Using UPET 0.3.1 at the PET-OMat-S level, we have calculated the bulk modulus, shear modulus, Poisson's ratio and elastic constant C11 of 11 crystals that contain silicon. The results are collected in the table below.

| crystal | structure | bulk modulus (GPa) | shear modulus (GPa) | Poisson's ratio | C11 (GPa) |
|---|---|---|---|---|---|
| NbMoSi | P-62m | 208.3 | 112.1 | 0.27 | 361.3 |
| VNiSi | P-62m | 186.7 | 97.5 | 0.28 | 319.6 |
| VAlSiC | R3m | 151.7 | 85.2 | 0.26 | 245.6 |
| ZnFe6Si | R-3m | 106.5 | 57.6 | 0.27 | 240.8 |
| HfCoSi | half-Heusler | 144.1 | 56.6 | 0.33 | 229.5 |
| Mo3SiC4 | P-43m | 217.3 | 44.3 | 0.40 | 263.0 |
| Ca3SiN | Pm-3m | 55.0 | 39.7 | 0.21 | 110.3 |
| TaNbSiC | R3m | 185.8 | 38.8 | 0.40 | 255.6 |
| BaSi2 | P-3m1 | 48.9 | 29.7 | 0.25 | 93.9 |
| CoNiSi | half-Heusler | 160.9 | 19.5 | 0.44 | 180.6 |
| CoNiPtSi3 | R3m | 148.2 | 17.2 | 0.44 | 185.6 |

In broad terms, the shear modulus tends to be higher where the elastic constant C11 is higher. TaNbSiC and HfCoSi run counter to this tendency. The elastic constant C11 of TaNbSiC (255.6 GPa) exceeds that of HfCoSi (229.5 GPa), whereas the shear modulus of TaNbSiC (38.8 GPa) is lower than that of HfCoSi (56.6 GPa).

The mean shear modulus is 31.1 GPa for the 3 crystals that contain cobalt and 63.1 GPa for all others. Of the crystals considered, NbMoSi has the highest shear modulus, at 112.1 GPa, whereas CoNiPtSi3 has the lowest, at 17.2 GPa.